**Calculated minimum optical phonon frequency and bulk modulus of crystals of space group Pmmm**

The following table collects calculated values of the minimum optical phonon frequency and bulk modulus for 9 crystals of space group Pmmm. Each value was obtained with MACE-MPA-0, as implemented in MACE.

```
crystal,min. optical phonon at Γ (cm⁻¹),bulk modulus (GPa)
Fe6Co5Ni,124,201
MnNiPdPt,116,172
TaGaNi3Cu3,97,155
AlCuAgPt,95,151
MnFe2Ni2Pt3,88,184
NiCuPd4Sn2,76,134
Hf4P3C,52,150
BaSrTiNbO6,-103,162
Ca3GeSe4,-113,50
```

The table shows a tendency for the minimum optical phonon frequency to grow as the bulk modulus grows. The tendency does not hold for MnFe2Ni2Pt3 and TaGaNi3Cu3. Of the two, MnFe2Ni2Pt3 has the higher bulk modulus, at 184 GPa compared with 155 GPa. Its minimum optical phonon frequency, however, is lower: 88 cm⁻¹ compared with 97 cm⁻¹. Among the 5 entries that contain nickel, the mean minimum optical phonon frequency is 100 cm⁻¹. Among the other entries, it is -17 cm⁻¹. The minimum optical phonon frequency ranges from -113 cm⁻¹ for Ca3GeSe4 to 124 cm⁻¹ for Fe6Co5Ni.

Imaginary phonon frequencies appear in the table with a minus sign. A structure with such a mode is not stable in its present form.